This section collects the volume per atom and density of states near the Fermi level of 13 crystals of space group P6/mmm. Every value was obtained from PW91 calculations carried out in SIESTA.

```
crystal,volume per atom (Å³),DOS within 0.2 eV of the Fermi level (states/eV per atom)
Zr,23.0,1.0
LaPt5,19.0,0.7
YP2,19.0,0.4
CaPt5,18.6,0.6
CaPd5,18.3,0.9
AlP2,16.2,0.4
CaCu5,15.2,0.4
LaNi5,14.3,1.0
YC2,11.0,0.5
ZrB2,10.3,0.1
HfB2,10.0,0.1
TaB2,9.3,0.3
AlB2,8.7,0.1
```

In these crystals, a higher density of states near the Fermi level generally goes along with a larger volume per atom. Comparing LaNi5 with YP2 shows a departure from the tendency: LaNi5 has the higher density of states near the Fermi level (1.0 states/eV per atom versus 0.4 states/eV per atom) but the smaller volume per atom (14.3 Å³ versus 19.0 Å³). Separating the table into the 4 crystals that contain boron and the rest gives mean values of the density of states near the Fermi level of 0.1 states/eV per atom and 0.7 states/eV per atom respectively.